The following table gives calculated values for the elastic constant C12, volume per atom and Young's modulus of 10 crystals that contain nitrogen. The calculations were carried out in SevenNet 0.13.0 with SevenNet-l3i5.

```
crystal    structure  C12 (GPa)  volume per atom (Å³)  Young's modulus (GPa)
AlNO4         P3_221       47.9                 10.70                  94.87
V4CrN5          I4/m      183.3                  8.81                 177.28
TiNb5N6        P-3m1      195.3                 10.83                 195.04
Ta4VN5          I4/m      325.1                 10.54                 197.29
Ti3InN2     P6_3/mmc      113.4                 12.80                 213.70
Hf2TiN2O      I4/mmm      209.6                 11.09                 224.89
YScIn2N4      I4/mmm       99.9                 13.16                 226.79
HfTiTaN3        P3m1      217.7                 10.75                 230.66
HfTi3TaN5        R3m      186.7                 10.28                 282.04
Sc2AlN3       I4/mmm      103.5                 10.66                 338.39
```

The elastic constant C12 ranges from 47.9 GPa for AlNO4 to 325.1 GPa for Ta4VN5. Knowing the volume per atom of a crystal in this table does not allow a reliable guess at its elastic constant C12. The crystals AlNO4 and Ta4VN5 agree closely in volume per atom (10.70 Å³ against 10.54 Å³) but differ markedly in elastic constant C12 (47.9 GPa against 325.1 GPa). If we separate the 3 crystals that contain tantalum from the rest, we find an average elastic constant C12 of 243.2 GPa for this group and 136.1 GPa for the remaining crystals.